Reading a table of sheets that contain sulfur: ionisation energy, electron affinity and minimum direct gap

The table below lists the ionisation energy, electron affinity and minimum direct gap of 7 sheets that contain sulfur, all calculated with r2SCAN in GPAW. It should be borne in mind that the atomic positions and cell shapes come from a prior relaxation with PBE+D3(BJ).

```
crystal                 form  ionisation energy (eV)  electron affinity (eV)  minimum direct gap (eV)
WTeS                2 layers                   3.655                    3.10                     1.78
WS2                 3 layers                   5.312                    4.05                     1.99
MoS2            single layer                   6.143                    4.26                     1.88
PtS2                4 layers                   5.510                    4.99                     1.13
HfTeS    parallel, S over Te                   5.454                    5.25                     0.81
ZrHfS4          single layer                   6.695                    5.26                     1.45
ZrS2                3 layers                   6.700                    5.41                     1.95
```

Setting the minimum direct gap against the electron affinity, we find no consistent pattern in these crystals. At one end of the range of minimum direct gaps stands WS2, with 1.99 eV. At the other end is HfTeS, with 0.81 eV.